Calculated values of maximum zone-centre phonon frequency without LO shift and minimum direct gap for 10 crystals that contain tellurium follow. Method: PBE+D3(BJ), program: VASP.

```
crystal           max. phonon at Γ, no LO shift (cm⁻¹)  minimum direct gap (eV)
ZnBeTeSe (Pmm2)                                 417.04                     1.44
WTeS (P-3m1)                                    400.50                     1.52
WMoTe4 (P-6m2)                                  288.01                     0.98
ScSbTe2S (R3m)                                  266.63                     0.85
LaAlTe3 (P3m1)                                  352.07                     0.53
WMoTe4 (Cm)                                     277.50                     0.96
WMoTe2Se2 (P3m1)                                319.84                     1.18
InTe (P6_3/mmc)                                 202.29                     0.30
GaInTe2 (P-6m2)                                 271.04                     0.21
Mo2Te3Se (P3m1)                                 314.59                     0.92
```

Of all entries, WTeS reaches the largest minimum direct gap (1.52 eV), while GaInTe2 has the smallest (0.21 eV). A higher maximum zone-centre phonon frequency without LO shift tends to go with a larger minimum direct gap in this set. Compare LaAlTe3 with WMoTe4 (P-6m2): maximum zone-centre phonon frequency without LO shift 352.07 cm⁻¹ and 288.01 cm⁻¹, minimum direct gap 0.53 eV and 0.98 eV. Here the higher maximum zone-centre phonon frequency without LO shift comes with the smaller minimum direct gap.